Using r2SCAN calculations run in the unnamed code, the minimum optical phonon frequency, minimum direct gap, maximum zone-centre phonon frequency without LO shift and volume per atom were determined for 8 crystals that contain germanium. The results are shown below.

| crystal | structure | min. optical phonon at Γ (cm⁻¹) | minimum direct gap (eV) | max. phonon at Γ, no LO shift (cm⁻¹) | volume per atom (Å³) |
|---|---|---|---|---|---|
| MgAg2GeSe4 | I-4 | 20.8 | 0.998 | 279.4 | 25.836 |
| ZnCu2GeS4 | I-4 | 80.8 | 1.015 | 367.0 | 18.531 |
| SiGe4 | I-4m2 | 69.0 | 0.591 | 403.7 | 22.207 |
| Si3Ge11 | R3m | 41.6 | 0.694 | 405.0 | 22.163 |
| Li2GeSe3 | Cm | 33.9 | 0.156 | 474.2 | 24.021 |
| MgBeGe2As4 | I-4 | 87.4 | 1.130 | 474.8 | 22.183 |
| Si10GeC | Cm | 111.5 | 0.179 | 683.5 | 18.596 |
| GeSn5N8 | I-4 | 84.4 | 0.674 | 765.9 | 14.252 |

In these crystals, a higher minimum optical phonon frequency generally goes along with a smaller volume per atom. Comparing MgBeGe2As4 with ZnCu2GeS4 shows a departure from the tendency: MgBeGe2As4 has the higher minimum optical phonon frequency (87.4 cm⁻¹ versus 80.8 cm⁻¹) but the larger volume per atom (22.183 Å³ versus 18.531 Å³). Another such case concerns Si10GeC and GeSn5N8. Of the two, Si10GeC has the higher minimum optical phonon frequency, 111.5 cm⁻¹ as opposed to 84.4 cm⁻¹. Even so, its volume per atom is larger, with 18.596 Å³ for Si10GeC and 14.252 Å³ for GeSn5N8. Of the crystals listed, MgAg2GeSe4 has the largest volume per atom (25.836 Å³), while the smallest volume per atom belongs to GeSn5N8 (14.252 Å³).